The table lists the formation energy, elastic constant C12 and elastic constant C11 of 12 crystals that contain palladium. All values were calculated with SevenNet-l3i5 in SevenNet 0.13.0.

```
crystal        structure  formation energy (eV/atom)  C12 (GPa)  C11 (GPa)
Pd2Si           P6_3/mmc                     −0.5440     244.14      213.9
Pd8SiGe3           P-6m2                     −0.4874     206.23      188.0
Pd3IrSi4            P4mm                     −0.4527     195.14      172.3
LiPd             WC type                     −0.4375      81.76      136.9
CuPd5Sn6           P-3m1                     −0.4179      96.27      103.0
Pd5SiPb              R3m                     −0.3213     159.35      135.8
Pd3Bi2Te2           R-3m                     −0.3047      59.93       98.1
AuPdSn4           P4/mmm                     −0.2526      61.13       71.5
CoPd2RuGe2         P-6m2                     −0.2062     235.36      255.8
NiPdSi      half-Heusler                     −0.1711     170.98      164.6
PdPt5              P-6m2                      0.0142     196.47      321.4
Co2Ni2Pd            R-3m                      0.0960     137.98      321.9
```

The formation energy ranges from −0.5440 eV/atom for Pd2Si to 0.0960 eV/atom for Co2Ni2Pd. No clear link between the formation energy and the elastic constant C11 can be seen here. The mean formation energy is −0.3953 eV/atom for the 5 crystals that contain silicon. It is −0.2155 eV/atom for the remaining crystals.